Computed values of formation energy, density and mean nearest-neighbour distance for crystals that contain bismuth

For 7 crystals that contain bismuth, the formation energy, density and mean nearest-neighbour distance were calculated with TM, using VASP, and the results are collected in the following table.

| crystal | structure | formation energy (eV/atom) | density (g/cm³) | mean nearest-neighbour distance (Å) |
|---|---|---|---|---|
| SrBiAsS6 | P312 | −0.391 | 4.1 | 2.4590 |
| SrBi2S6 | P-31m | −0.393 | 4.7 | 2.6591 |
| CdBiO3 | R3 | −1.149 | 8.5 | 2.1879 |
| Pb2Bi2O7 | Fd-3m | −1.156 | 9.6 | 2.2323 |
| Ge2Bi2O7 | Fd-3m | −1.587 | 8.4 | 2.0186 |
| Sn2Bi2O7 | Fd-3m | −1.658 | 8.4 | 2.1418 |
| Si2Bi2O7 | Fd-3m | −1.999 | 8.0 | 1.9387 |

Crystals with a higher formation energy are generally found to have a larger mean nearest-neighbour distance as well, although the trend is not followed in every case. The trend does not hold for SrBiAsS6 and SrBi2S6: although SrBiAsS6 has the higher formation energy of the two (−0.391 eV/atom against −0.393 eV/atom), its mean nearest-neighbour distance of 2.4590 Å is smaller than the 2.6591 Å of SrBi2S6. For Si2Bi2O7 1.9387 Å, Ge2Bi2O7 2.0186 Å, Sn2Bi2O7 2.1418 Å, Pb2Bi2O7 2.2323 Å, the mean nearest-neighbour distance is seen to rise with each step down the group of the element that is varied. At one end of the range lies SrBi2S6, whose mean nearest-neighbour distance of 2.6591 Å is the largest in the table. At the other end lies Si2Bi2O7, with 1.9387 Å.